Values of volume per atom and maximum atomic spin moment for 9 crystals that contain palladium. They were calculated in Quantum ESPRESSO 7.5 with PBEsol.

| crystal | structure | volume per atom (Å³) | max. spin moment of an atom (μB) |
|---|---|---|---|
| NiPd3 | Cu3Au type | 13.690 | 0.828 |
| Ni2PdPt | C2/m | 12.861 | 0.833 |
| Co6Pd | C2/m | 11.115 | 1.798 |
| CoNi2Pd | P-6m2 | 11.659 | 1.867 |
| Co3PdPt2 | P4/mmm | 12.854 | 1.944 |
| Fe4Ni2PdPt | P4/mmm | 12.098 | 2.799 |
| Fe2CoNi4Pd | Pmmm | 11.191 | 2.859 |
| MnNi9PdPt | P4mm | 11.350 | 3.111 |
| FePd6Sb | P4/mmm | 15.009 | 3.441 |

Maximum atomic spin moment ranges from 0.828 μB for NiPd3 to 3.441 μB for FePd6Sb. No clear trend connects maximum atomic spin moment with volume per atom for these crystals. The mean maximum atomic spin moment is 3.033 μB over the 3 crystals that contain iron. Over the others it is 1.730 μB.